### Crystals of space group R-3m that contain nickel: band gaps

For 6 crystals of space group R-3m that contain nickel, band gaps were calculated with PBEsol using the unnamed plane-wave code. The results are tabulated below. Mean atomic masses follow from the chemical formulas and are not results of the calculations.

| crystal | mean atomic mass (u) | band gap (eV) |
|---|---|---|
| NiS2 | 40.9 | 0.05 |
| NiAu | 127.8 | 0.00 |
| NiO2 | 30.2 | 1.18 |
| NiBr2 | 72.8 | 0.47 |
| NiCl2 | 43.2 | 0.88 |
| AlNi3 | 50.8 | 0.00 |

Crystals with a higher mean atomic mass mostly have a smaller band gap. NiBr2 departs from this. Its mean atomic mass is higher than that of NiS2 (72.8 u against 40.9 u), yet its band gap is larger (0.47 eV against 0.05 eV).